Below are the elastic constant C11 and estimated Vickers hardness for 12 crystals of space group P3m1 that contain phosphorus. All values come from MACE-MPA-0 calculations that I ran in MACE.

```
crystal     C11 (GPa)  estimated Vickers hardness (GPa)
In3SbAsP        80.51                                 3
In3As2P         95.05                                 3
Ga3As2P        128.93                                 6
AlInP2         129.64                                 5
Al3GaIn4P8     131.47                                 5
GaBP2          131.96                                 7
Al3As2P        145.85                                 6
Ga2BP3         147.05                                 6
Al3AsP2        157.15                                 6
AlB2AsP2       165.48                                 8
B3SbAsP        230.33                                10
AlB3P2N2       283.37                                13
```

The elastic constant C11 ranges from 80.51 GPa for In3SbAsP to 283.37 GPa for AlB3P2N2. In general, a higher estimated Vickers hardness goes with a higher elastic constant C11 in this set, with some exceptions. I find that GaBP2 and Al3AsP2 break the tendency. GaBP2 has the higher estimated Vickers hardness (7 GPa to 6 GPa), while its elastic constant C11, 131.96 GPa, is lower than that of Al3AsP2, 157.15 GPa. Mean elastic constant C11: 191.64 GPa for the 5 crystals that contain boron, 124.09 GPa for the others.